The minimum direct gaps shown here for 12 crystals that contain magnesium come from PBE calculations run in FLEUR MaX-R8.1. For the structures, we relied on a prior relaxation with PBEsol. The mean atomic mass isn't a calculated result. It follows directly from the formula.

```
crystal                    minimum direct gap (eV)  mean atomic mass (u)
MgCd5Te3Se3 (P3m1)                             0.5                   101
BaMgHfTiO6 (F-43m)                             1.6                    48
CsMgF3 (cubic perovskite)                      7.0                    43
Mg4HfSiO8 (F-43m)                              4.4                    31
Mg2ZnO3 (P-3m1)                                3.2                    27
CaMg2BiAs (P3m1)                               0.6                    75
MgSe (zinc blende)                             2.7                    52
MgSnAs2 (I-42d)                                0.5                    73
MgZnSn2O6 (R3)                                 2.2                    42
MgCl2 (Pnnm)                                   4.9                    32
NaMgAs (P4/nmm)                                1.1                    41
LiMgF3 (cubic perovskite)                      6.5                    18
```

In most cases, the crystals with a higher mean atomic mass show a smaller minimum direct gap. Not every pair fits. The mean atomic mass of CsMgF3 is higher than that of Mg2ZnO3 (43 u against 27 u), and still the minimum direct gap of CsMgF3 is larger (7.0 eV against 3.2 eV). MgSe and NaMgAs also go against the trend. MgSe has the higher mean atomic mass (52 u against 41 u), yet its minimum direct gap is larger (2.7 eV against 1.1 eV). For the 3 crystals that contain arsenic, the mean minimum direct gap comes to 0.7 eV. The remaining crystals average 3.7 eV.